Calculated band gap and effective electron mass of crystals that contain iodine

The values in the table come from LDA calculations in Elk 10.4.9 and give the band gap and effective electron mass of 7 crystals that contain iodine. Before these calculations, the crystal structures are relaxed with PBE. The column for mean atomic mass comes from the formula alone and not from the calculations.

```
crystal,structure,band gap (eV),mean atomic mass (u),electron mass (mₑ)
CsNaHI,P4mm,2.73,71,0.45
KNaHI,P4mm,3.14,47,0.39
CsSnI2Cl,Pmmm,1.62,108,0.75
RbNaHI,P4mm,2.95,59,0.41
K2IBr,P4/mmm,2.78,71,0.31
CsRbICl,P4mm,3.69,95,0.38
Ca3PI3,Pm-3m,1.21,76,0.37
```

Comparing the band gap with the effective electron mass, we see no consistent pattern in this table. The effective electron mass increases steadily along KNaHI 0.39 mₑ, RbNaHI 0.41 mₑ, CsNaHI 0.45 mₑ, where one element moves down its group of the periodic table.